## Results for crystals that contain iridium: mean nearest-neighbour distance and formation energy

The following 18 crystals that contain iridium were calculated with PBEsol. The program was GPAW. The table shows their mean nearest-neighbour distance and formation energy.

```
crystal,structure,mean nearest-neighbour distance (Å),formation energy (eV/atom)
Ba2SrIrO6,Fm-3m,2.18,-2.117
Ti2NiIrSi2,Pmn2_1,2.43,-0.954
Ti5Ir3,P4/mmm,2.67,-0.725
CeAl2Ir2,I4/mmm,2.60,-0.689
MnIrS4,P2_1/c,2.24,-0.664
Ni3Pd2IrSi3,Amm2,2.32,-0.635
IrSi,P2_13,2.47,-0.634
CeIr3,R-3m,2.73,-0.539
TiIrGe2,Pmn2_1,2.51,-0.466
Al8NiAgIr2,C222,2.54,-0.413
VIrSi2,Pmc2_1,2.35,-0.409
TaIrSi2,Pmc2_1,2.42,-0.335
NiPd2IrGe2,P-6m2,2.49,-0.310
Ir3Mo,Cu3Au type,2.72,-0.277
PdIrGe,Pm,2.46,-0.250
Ni2Ir3RuSi3,P3m1,2.35,-0.179
FeNiPtIr,P2/m,2.61,-0.028
Cu7Ir,P4/mmm,2.53,0.070
```

The formation energy spans a range from -2.117 eV/atom for Ba2SrIrO6 to 0.070 eV/atom for Cu7Ir. No clear connection between the formation energy and the mean nearest-neighbour distance can be seen here.